## Computed surface energy, density of states near the Fermi level and work function of selected films with (110) faces that contain nickel

The surface energy, density of states near the Fermi level and work function shown for the following 8 films with (110) faces that contain nickel were obtained by calculation, with LDA as the method and CP2K as the code.

| crystal | crystal structure | film | surface energy (J/m²) | DOS within 0.2 eV of the Fermi level (states/eV per atom) | work function (eV) |
|---|---|---|---|---|---|
| NiSi(110) | Pmmn | 8.8 Å | 1.27 | 0.2 | 4.93 |
| AlNi(110) | CsCl type | 16.2 Å | 1.95 | 0.4 | 4.86 |
| MgNi(110) | CsCl type | 8.5 Å | 1.27 | 0.5 | 3.76 |
| CoNiSi4(110) | I4_1/amd | 3.8 Å | 1.89 | 0.5 | 4.85 |
| NiSn(110) | Pnma | 9.6 Å | 1.58 | 0.5 | 4.59 |
| Al2CoNi(110) | P4/mmm | 11.9 Å | 2.19 | 0.6 | 4.92 |
| VNi2(110) | Immm | 10.2 Å | 2.82 | 0.9 | 5.14 |
| CoNiMo2(110) | Pmmm | 6.5 Å | 3.07 | 1.3 | 5.38 |

The work function ranges from 3.76 eV for MgNi(110) to 5.38 eV for CoNiMo2(110). As a rule, the work function is larger where the surface energy is higher, though the trend is not strict. For CoNiSi4(110) and NiSi(110), the relation is reversed. The surface energy of CoNiSi4(110) is higher (1.89 J/m² against 1.27 J/m²), but its work function is smaller (4.85 eV against 4.93 eV).